**Crystals that contain scandium: density, mean nearest-neighbour distance and band gap**

The table lists the density, mean nearest-neighbour distance and band gap of 14 crystals that contain scandium. All values were calculated with vdW-DF-cx in SIESTA.

```
crystal            density (g/cm³)  mean nearest-neighbour distance (Å)  band gap (eV)
ScCu3Se3 (R-3)                 6.1                               2.4713           0.95
Sc2SnTe4 (I-4m2)               5.6                               2.9020           0.23
KScRu2O6 (P4/mmm)              5.5                               2.0686           0.00
ScGeSbSe4 (R3m)                5.4                               2.7145           0.00
Sc2In (P6_3/mmc)               5.0                               2.9665           0.00
ScGa2N3 (P3m1)                 5.0                               1.9881           1.99
ScSbO3 (R3m)                   4.9                               2.0366           2.80
Sc2Ge (P6_3/mmc)               4.7                               2.8141           0.00
YScO3 (R32)                    4.7                               2.1466           4.39
YSc5N6 (P4/mmm)                4.6                               2.2216           0.00
ScCuH2F2 (R3m)                 3.5                               1.9116           0.00
Sc2Al (P6_3/mmc)               3.1                               2.8943           0.00
MgSc3C (Pm-3m)                 3.0                               2.4816           0.00
KScH2F2 (R3m)                  2.5                               2.1430           3.43
```

The density and the mean nearest-neighbour distance show no clear relation in this table. The density ranges from 2.5 g/cm³ for KScH2F2 to 6.1 g/cm³ for ScCu3Se3.